## Crystals of space group P-62m that contain carbon: lattice parameter a and elastic constant C13

This table holds calculated lattice parameter a and elastic constant C13 for 6 crystals of space group P-62m that contain carbon. The method is PET-OMat-S, and the program is UPET. Mean atomic mass is given for reference. It is determined by the formula, not computed.

| crystal | a (Å) | C13 (GPa) | mean atomic mass (u) |
|---|---|---|---|
| Ti12Si4BC | 6.7631 | 99.75 | 39.4 |
| ZrRuC | 6.3730 | 161.20 | 68.1 |
| Ni6Si2C | 6.1552 | 191.57 | 46.7 |
| TaC | 5.3387 | 142.34 | 96.5 |
| Ta2NbC3 | 5.2903 | 145.52 | 81.8 |
| Ta4Nb2C3N3 | 5.2026 | 149.59 | 82.3 |

- The lattice parameter a ranges from 5.2026 Å for Ta4Nb2C3N3 up to 6.7631 Å for Ti12Si4BC.
- Crystals with a larger lattice parameter a mostly have a lower mean atomic mass.
- ZrRuC and Ni6Si2C go against this. ZrRuC has the larger lattice parameter a, 6.3730 Å to 6.1552 Å, while its mean atomic mass of 68.1 u is higher than the 46.7 u of Ni6Si2C.
- If we group by whether the crystals contain tantalum, the 3 that do average 5.2772 Å in lattice parameter a, and the others 6.4304 Å.